Calculated lattice parameter a and density are given for 17 crystals of space group I-42m that contain nitrogen. The calculations used PET-OMat-S and were run in UPET. Mean atomic masses in the table are derived from the formulae, not from the calculations.

| crystal | a (Å) | mean atomic mass (u) | density (g/cm³) |
|---|---|---|---|
| Al2GaBN4 | 4.2745 | 23.82 | 4.13 |
| GaAl3N4 | 4.4385 | 25.84 | 3.93 |
| Al2GaPN4 | 4.8278 | 26.34 | 3.87 |
| Al2GaAsN4 | 4.5879 | 31.83 | 4.36 |
| Al2Ga2PN3 | 4.7497 | 33.30 | 4.17 |
| Al4Ga4P3N5 | 4.8778 | 34.36 | 4.00 |
| ZnGa2SiN4 | 4.5177 | 36.12 | 5.39 |
| K2Li2HfTiN4 | 5.1922 | 37.45 | 3.76 |
| Al2Ga2P3N | 5.2516 | 37.54 | 3.48 |
| ZnGa2GeN4 | 4.5738 | 41.69 | 5.90 |
| AlFe6PN2 | 5.1529 | 42.10 | 6.84 |
| Sr3Li4PbN4 | 5.5195 | 46.15 | 4.27 |
| AlFe6AsN2 | 5.2468 | 46.50 | 7.24 |
| HfZnGa2N4 | 4.6294 | 54.92 | 7.16 |
| AlGaIn10N12 | 4.9455 | 58.87 | 6.44 |
| Ga4As3N | 5.4589 | 64.71 | 5.36 |
| SrLi4Pb3N4 | 5.4942 | 66.08 | 6.24 |

In general, the lattice parameter a is larger where the mean atomic mass is higher. The relation is a tendency, not a rule. HfZnGa2N4 and K2Li2HfTiN4 do not follow this tendency. HfZnGa2N4 has the higher mean atomic mass (54.92 u against 37.45 u), but its lattice parameter a (4.6294 Å) is smaller than that of K2Li2HfTiN4 (5.1922 Å). In this table the lattice parameter a is largest for Sr3Li4PbN4 and smallest for Al2GaBN4, with values of 5.5195 Å and 4.2745 Å. Averaged over the 3 crystals that contain lithium, the lattice parameter a is 5.4020 Å, against 4.8238 Å for the remaining crystals.